Worked example on crystals that contain silver: static permittivity and refractive index

In the table, 11 crystals that contain silver appear with their static permittivity and refractive index. Each value was calculated with r2SCAN in the unnamed plane-wave code.

```
crystal             static relative permittivity  long-wavelength refractive index
AgBF4 (Cmcm)                                 5.2                              1.45
AgCl (zinc blende)                           6.1                              1.87
CuAg2C3S3N3 (Cm)                             6.2                              1.93
AgBr (wurtzite)                              6.3                              1.99
CuAg2Se3C3N3 (Cm)                            6.4                              1.95
CaMgAlAgS4 (I-4)                             7.1                              2.09
Zn2AlAgS4 (I-42m)                            8.3                              2.33
BeAg2GeS4 (I-4)                              9.1                              2.54
GaCd2AgSeS3 (Cm)                             9.5                              2.47
GaAg2BSeS3 (P1)                              9.9                              2.65
Zn2AlAgTe4 (I-42m)                          10.3                              2.80
```

The highest refractive index in the table belonged to Zn2AlAgTe4, at 2.80, while AgBF4 had the lowest refractive index, at 1.45. As a rule, though not without exceptions, the crystals with the higher refractive index were also those with the higher static permittivity. Comparing AgBr with CuAg2Se3C3N3 gave a counterexample. The refractive index of AgBr, 1.99, was higher than that of CuAg2Se3C3N3, 1.95, whereas its static permittivity, 6.3, was lower than the 6.4 found for CuAg2Se3C3N3.